For 18 crystals that contain antimony, the table gives shear modulus and density as calculated with PET-OMat-S in UPET. The column of mean atomic mass follows from the formula alone. As with any calculation of this kind, there is no indication of whether all these crystals can be made. Some exist only on paper.

| crystal | shear modulus (GPa) | mean atomic mass (u) | density (g/cm³) |
|---|---|---|---|
| LiPd2Sb (Heusler) | 27 | 85.39 | 8.76 |
| BiSbO4 (Cmmm) | 61 | 65.79 | 7.41 |
| Ni2Sb2PCl (P2_1) | 32 | 71.22 | 6.46 |
| CoSnSb2 (R3m) | 6 | 105.29 | 6.08 |
| Ga3In4Sb6As (R3m) | 21 | 105.28 | 5.34 |
| Al3Ga3Sb2N4 (Cm) | 55 | 49.14 | 5.27 |
| Ga2InSbAs2 (P3m1) | 25 | 87.64 | 5.22 |
| Ga8Sb7P (P3m1) | 29 | 90.07 | 5.20 |
| AlGa5Sb6 (Pm) | 30 | 92.18 | 5.09 |
| AgSbS2 (R3m) | 10 | 73.44 | 5.04 |
| Al2In3SbAs4 (Cm) | 28 | 81.99 | 4.81 |
| Al2In2SbAs3 (Fmm2) | 29 | 78.77 | 4.68 |
| Al2Ga3Sb3AsP (Cm) | 33 | 73.43 | 4.57 |
| Al3Ga2Sb2As3 (R3m) | 32 | 68.87 | 4.35 |
| Al3GaSb2As2 (Amm2) | 33 | 68.00 | 4.21 |
| Al3Sb2As (Imm2) | 31 | 66.56 | 3.97 |
| B8SbAsP6 (Amm2) | 130 | 29.31 | 3.83 |
| Al3SbAsP (C222_1) | 36 | 51.43 | 3.47 |

Looking at the shear modulus alone, the range runs from 6 GPa for CoSnSb2 to 130 GPa for B8SbAsP6. In most cases, the shear modulus is lower where the mean atomic mass is higher. AlGa5Sb6 runs against this: its mean atomic mass is higher than that of AgSbS2 (92.18 u against 73.44 u), yet its shear modulus, 30 GPa, is higher than the 10 GPa of AgSbS2.